For 12 films that contain aluminium, ionisation energy, electron affinity and minimum direct gap were computed with PBE0@PBE, using GPAW, and are collected below. No relaxation was part of these runs. The structures had already been relaxed with PBE.

```
crystal,crystal structure,film,ionisation energy (eV),electron affinity (eV),minimum direct gap (eV)
AlB2N3(100),I-4m2,6.8 Å,6.85,3.274,3.57
Al2GaInN4(010),Cm,4.9 Å,6.52,3.693,2.83
GaAlSb2(11-20),R3m,4.4 Å,5.65,3.247,2.59
Al2SbP(11-20),R3m,16.6 Å,5.43,3.726,2.18
AlAgSeS(010),Cc,12.5 Å,6.95,3.540,3.52
AlN(10-10),wurtzite,10.8 Å,6.94,2.370,4.66
AlGa2InP4(010),Cm,7.9 Å,6.23,3.501,3.08
AlGa4As5(010),Cm,8.2 Å,5.81,3.395,2.58
GaAlAs2(100),C2,14.2 Å,5.87,3.732,2.14
AlGaWO6(100),P-42_1m,4.6 Å,9.38,4.278,5.11
YAl2InN4(11-20),P3m1,5.1 Å,5.33,2.824,2.52
AlAs(11-20),wurtzite,12.1 Å,6.15,3.269,2.98
```

- There is a general tendency for a higher ionisation energy to come with a larger minimum direct gap.
- Not every pair follows the tendency. The ionisation energy of GaAlAs2(100) is higher than that of GaAlSb2(11-20) (5.87 eV versus 5.65 eV), while its minimum direct gap of 2.14 eV is smaller than the 2.59 eV of GaAlSb2(11-20).
- Range of minimum direct gap: from 2.14 eV for GaAlAs2(100) up to 5.11 eV for AlGaWO6(100).